Fermi velocity, net spin moment per atom and density of states near the Fermi level of crystals of the CsCl type

Below are 6 crystals of the CsCl type. For each, Fermi velocity, net spin moment per atom and density of states near the Fermi level were computed with PBE in Elk.

| crystal | mean Fermi velocity (×10⁵ m/s) | net moment per atom (μB) | DOS within 0.2 eV of the Fermi level (states/eV per atom) |
|---|---|---|---|
| BeCo | 3.50 | 0.18 | 0.946 |
| ZrCo | 3.85 | 0.43 | 0.906 |
| FePd | 2.79 | 1.70 | 1.416 |
| FePt | 3.09 | 1.71 | 1.347 |
| FeNi | 2.46 | 1.75 | 1.577 |
| FeCo | 3.92 | 2.26 | 0.703 |

Net spin moment per atom and Fermi velocity show no clear relation in this table. Averaged over the 3 crystals that contain cobalt, the net spin moment per atom is 0.96 μB. Over all other crystals it is 1.72 μB.